**Computed substitution energy and maximum gap near the Fermi level of scandium-doped crystals**

The table contains 21 scandium-doped crystals together with their substitution energy and maximum gap near the Fermi level, which were calculated with PBEsol in GPAW.

```
crystal      crystal structure                                                              defect  substitution energy (eV)  max. gap near the Fermi level (eV)
ZrO2                  P4_2/nmc                                          Sc-doped, cell of 24 atoms                      2.77                                 3.9
BaSrTi2O6                   Cm                                          Sc-doped, cell of 30 atoms                      1.44                                 2.2
CaPbS2                    R-3m                                          Sc-doped, cell of 28 atoms                      1.12                                 1.5
CaTiSiO5                  C2/c                                          Sc-doped, cell of 32 atoms                      0.70                                 3.2
Ba2ZrSnO6               P4/mmm                                          Sc-doped, cell of 30 atoms                      1.74                                 1.8
SrTiO3                  I4/mcm                                          Sc-doped, cell of 40 atoms                      1.68                                 2.1
Ge3N4                    Fd-3m                                          Sc-doped, cell of 28 atoms                     -1.16                                 1.6
Ti4Pt4SiGe3               Amm2                                          Sc-doped, cell of 24 atoms                     -0.04                                 0.8
TiSi3C4                  P-4m2                                          Sc-doped, cell of 32 atoms                      1.17                                 0.8
ZrSe2                        –                                   Sc-doped, sheet, cell of 36 atoms                      0.58                                 0.7
Sr2Ca2SiGe              Pmn2_1                                          Sc-doped, cell of 24 atoms                      0.30                                 0.4
BaSr2Ti3O9               P-3m1                                          Sc-doped, cell of 30 atoms                      1.46                                 2.2
MgTiB2O6                   R-3                                          Sc-doped, cell of 40 atoms                      1.21                                 2.8
KLaHf2O6                 I-42m                                          Sc-doped, cell of 40 atoms                      1.00                                 3.8
HfTiO4                  Pmn2_1                                          Sc-doped, cell of 24 atoms                      2.00                                 3.4
AlFeBi2O6                   R3                                          Sc-doped, cell of 40 atoms                     -6.18                                 0.8
TiSiC2                     R3m  Sc-doped, −1% biaxial strain in the (0001) plane, cell of 64 atoms                      1.59                                 1.2
Zr3GeO8                  I-42m                                          Sc-doped, cell of 24 atoms                      2.74                                 4.1
GaAs                  wurtzite                                          Sc-doped, cell of 48 atoms                     -0.60                                 0.6
LuNiSb            half-Heusler                                          Sc-doped, cell of 24 atoms                     -0.12                                 0.2
Si4SnC5                   P3m1                                          Sc-doped, cell of 40 atoms                     -1.18                                 1.2
```

Of all the crystals in the table, Sc-doped ZrO2 had the highest substitution energy (2.77 eV), and Sc-doped AlFeBi2O6 had the lowest substitution energy (-6.18 eV). I found that a higher substitution energy usually went together with a larger maximum gap near the Fermi level. This did not hold for Sc-doped Ba2ZrSnO6 and Sc-doped KLaHf2O6. The substitution energy of Sc-doped Ba2ZrSnO6 was higher, 1.74 eV against 1.00 eV, yet its maximum gap near the Fermi level was smaller, 1.8 eV against 3.8 eV. Sc-doped TiSiC2 and Sc-doped CaTiSiO5 likewise went against the tendency. In our results Sc-doped TiSiC2 showed the higher substitution energy (1.59 eV versus 0.70 eV) together with a smaller maximum gap near the Fermi level (1.2 eV versus 3.2 eV). Splitting the table into the 4 crystals that contain zirconium and the rest gave a mean substitution energy of 1.96 eV for the first group and 0.26 eV for the second.

All defects were treated as neutral. Their energies referred to atoms exchanged with the pure elements.